The table lists the calculated maximum shift of a host atom and outward shift of the neighbours of 13 point defects in crystals that contain selenium. All values were obtained with r2SCAN+D3(BJ) in VASP 6.6.1.

```
crystal     crystal structure                                               defect  max. shift of a host atom (Å)  mean outward shift of neighbours (Å)
HfSnSeS3                 P3m1            S vacancy (site 2 of 3), cell of 23 atoms                          0.069                                   0.1
TiSnSe2S2                P3m1   Sn-on-Se antisite (next to 3 Sn), cell of 24 atoms                          0.426                                   0.1
HfTeSe                   P3m1                  Se-on-Te antisite, cell of 27 atoms                          0.038                                   0.0
NbW3SeS7                 P3m1      S-on-W antisite (site 3 of 3), cell of 36 atoms                          0.114                                   0.1
NbWSe4                  P-6m2                   Nb-on-W antisite, cell of 24 atoms                          0.032                                   0.0
NbW3Se6S2                P3m1            W vacancy (site 1 of 3), cell of 35 atoms                          0.053                                   0.0
TiMoSe2S2               P-6m2                   S-on-Se antisite, cell of 24 atoms                          0.030                                   0.0
Mo4Te3SeS4                 Pm           Te vacancy (site 3 of 3), cell of 23 atoms                          0.071                                  -0.1
Sn2TeSeS2                P3m1  Sn vacancy (next to 3 S and 3 Se), cell of 23 atoms                          1.720                                   0.0
ZrTaSnSe6                P3m1                  Sn-on-Zr antisite, cell of 36 atoms                          0.033                                   0.0
NbW3Se8                  Pmm2           Se vacancy (site 1 of 4), cell of 23 atoms                          0.082                                  -0.1
Hf4TiSe10               P-3m1           Se vacancy (site 5 of 5), cell of 44 atoms                          0.325                                   0.3
TiWSe2S2                P-6m2                         Ti vacancy, cell of 23 atoms                          0.991                                   0.0
```

The maximum shift of a host atom does not follow the outward shift of the neighbours in any clear way for these crystals. Of the crystals listed, the Sn vacancy in Sn2TeSeS2 has the largest maximum shift of a host atom (1.720 Å) and the S-on-Se antisite in TiMoSe2S2 the smallest maximum shift of a host atom (0.030 Å).